For 8 point defects in crystals that contain germanium, I calculated the gap between filled and empty levels and maximum atomic spin moment with r2SCAN+D3(BJ) in the unnamed plane-wave code. The results are in the table below. All structures had first been relaxed with r2SCAN, and the calculations were made on those.

```
crystal    crystal structure                        defect  gap between filled and empty levels (eV)  max. spin moment of an atom (μB)
Ge3N4                   P31c     C-doped, cell of 28 atoms                                     1.189                              0.47
ThGeO4              I4_1/amd    La-doped, cell of 36 atoms                                     0.000                              0.08
Si3GeO8                   C2    Ga-doped, cell of 48 atoms                                     0.000                              0.16
Ge2SnO6                 C2/c    Bi-doped, cell of 36 atoms                                     0.323                              0.18
GeS2                    Fdd2    Bi-doped, cell of 36 atoms                                     0.496                              0.23
MgGeSnO5                Amm2     N-doped, cell of 48 atoms                                     2.006                              0.67
MgSc2GeO6             P2_1/c     F-doped, cell of 40 atoms                                     0.898                              0.13
SiGeO4                    C2  Si vacancy, cell of 35 atoms                                     1.301                              0.67
```

There is a general tendency for the gap between filled and empty levels to be larger where the maximum atomic spin moment is larger. This does not hold for Bi-doped Ge2SnO6 and F-doped MgSc2GeO6. The maximum atomic spin moment of Bi-doped Ge2SnO6 is larger, at 0.18 μB against 0.13 μB, but its gap between filled and empty levels is smaller, at 0.323 eV against 0.898 eV.